I ran PBE calculations in VASP 6.6.1 for 13 films that contain cobalt. The table gives the resulting maximum atomic spin moment and surface energy for each of them.

| crystal | crystal structure | film | max. spin moment of an atom (μB) | surface energy (J/m²) |
|---|---|---|---|---|
| Al6CoIr5(010) | Cmmm | 6.4 Å | 0.812 | 1.9 |
| CoNiB(010) | Ima2 | 7.5 Å | 1.398 | 2.7 |
| ZnCo(10-10) | NiAs type | 4.5 Å | 1.527 | 1.2 |
| CoNiSi(110) | half-Heusler | 5.7 Å | 1.602 | 1.6 |
| Co3Ir2(001) | Immm | 19.4 Å | 1.724 | 2.7 |
| CoAg(11-20) | WC type | 5.4 Å | 1.825 | 1.0 |
| CoAu(110) | P4/mmm | 3.9 Å | 1.951 | 1.2 |
| CoNi3Pt2(100) | C2/m | 19.2 Å | 1.966 | 1.3 |
| CoRh(11-20) | R-3m | 4.0 Å | 2.045 | 2.2 |
| FeCoNi(11-20) | P3m1 | 8.0 Å | 2.825 | 2.1 |
| Fe3CoNi2(110) | Pmmm | 8.2 Å | 2.834 | 2.1 |
| FeCo(11-20) | R-3m | 8.9 Å | 2.940 | 2.3 |
| Fe3CoNiPd(010) | Amm2 | 3.7 Å | 2.997 | 2.0 |

I find no clear connection between maximum atomic spin moment and surface energy among these crystals. Averaged over the 4 crystals that contain iron, the maximum atomic spin moment is 2.899 μB, against 1.650 μB for the rest.